Below are 6 crystals of space group I-4m2 that contain tin with their band gap, maximum zone-centre phonon frequency without LO shift and density of states near the Fermi level, each calculated in the unnamed code using r2SCAN.

\begin{tabular}{lrrr}
\hline
crystal & band gap (eV) & max. phonon at Γ, no LO shift (cm⁻¹) & DOS within 0.2 eV of the Fermi level (states/eV per atom) \\
\hline
SnBi & 0.0 & 78 & 0.528 \\
SnPb & 0.0 & 102 & 0.512 \\
CaCoNiSn2 & 0.0 & 241 & 0.500 \\
GaSn & 0.0 & 143 & 0.466 \\
CuAg2Sn & 0.0 & 157 & 0.243 \\
Ge4Sn & 0.0 & 277 & 0.020 \\
\hline
\end{tabular}

A higher density of states near the Fermi level mostly comes with a lower maximum zone-centre phonon frequency without LO shift. Compare CaCoNiSn2 with GaSn: the density of states near the Fermi level of CaCoNiSn2 is higher at 0.500 states/eV per atom (against 0.466 states/eV per atom), but its maximum zone-centre phonon frequency without LO shift of 241 cm⁻¹ is higher than the 143 cm⁻¹ of GaSn.